## Computed mean nearest-neighbour distance, surface energy and minimum direct gap for films that contain boron

Listed below are the mean nearest-neighbour distance, surface energy and minimum direct gap of 11 films that contain boron. All values were calculated with LDA in VASP.

| crystal | crystal structure | film | mean nearest-neighbour distance (Å) | surface energy (J/m²) | minimum direct gap (eV) |
|---|---|---|---|---|---|
| B2PN(11-20) | R3m | 5.8 Å | 1.563 | 0.3 | 1.1 |
| GaBP2(11-20) | R3m | 3.5 Å | 1.964 | 0.7 | 1.5 |
| BP(110) | zinc blende | 9.5 Å | 1.914 | 2.4 | 1.4 |
| B3SbAsP(11-20) | P3m1 | 3.4 Å | 1.944 | 1.2 | 1.3 |
| Al3BAs4(11-20) | R3m | 7.7 Å | 2.277 | 0.7 | 1.0 |
| LiBSe2(11-20) | P3m1 | 5.3 Å | 2.065 | 0.1 | 1.2 |
| BN(11-20) | wurtzite | 5.1 Å | 1.454 | 2.8 | 3.8 |
| B3PN2(100) | Imm2 | 5.5 Å | 1.557 | 1.5 | 1.7 |
| InBP2(11-20) | R3m | 5.4 Å | 2.059 | 0.3 | 0.5 |
| InBAs2(11-20) | R3m | 7.5 Å | 2.176 | 0.3 | 0.6 |
| B3SbAs2(100) | Imm2 | 3.5 Å | 1.999 | 1.3 | 1.3 |

As a tendency, a smaller minimum direct gap is found together with a larger mean nearest-neighbour distance. GaBP2(11-20) runs against this tendency: its mean nearest-neighbour distance is larger than that of B2PN(11-20) (1.964 Å vs. 1.563 Å), but its minimum direct gap is larger (1.5 eV vs. 1.1 eV).

Likewise, Al3BAs4(11-20) has a larger mean nearest-neighbour distance than InBP2(11-20) (2.277 Å vs. 2.059 Å) but a larger minimum direct gap (1.0 eV vs. 0.5 eV). The mean nearest-neighbour distance ranges from 1.454 Å for BN(11-20) to 2.277 Å for Al3BAs4(11-20).